We now look at 9 crystals of space group P2/m that contain platinum. Their degree of spin polarisation near the Fermi level, net spin moment per atom and Fermi velocity, as given below, come from PBE calculations carried out in FLEUR. We take the crystal structures as relaxed earlier with PBEsol. The mean atomic mass is not a calculated result. It follows directly from the chemical formula.

```
crystal	degree of spin polarisation (%)	net moment per atom (μB)	mean Fermi velocity (×10⁵ m/s)	mean atomic mass (u)
CoNi2Pt	69	0.842	2.63	93
CoNiPt2	67	0.794	3.05	127
CoCuPt2	66	0.559	2.96	128
FeNi2Pt	64	1.103	2.88	92
FeCo2Pt	61	1.607	3.00	92
CoPd2Pt	58	0.727	2.78	117
Fe2NiPt	48	1.571	3.22	91
FeNiPtIr	27	1.028	3.43	125
MnFeNiPt	1	1.443	2.51	91
```

FeCo2Pt has the largest net spin moment per atom of the table, 1.607 μB. At the other end is CoCuPt2, with 0.559 μB. Crystals with a higher mean atomic mass mostly have a smaller net spin moment per atom, although this is a tendency rather than a strict rule. Not every pair follows this. Although FeCo2Pt has a higher mean atomic mass than MnFeNiPt (92 u against 91 u), its net spin moment per atom is larger (1.607 μB against 1.443 μB).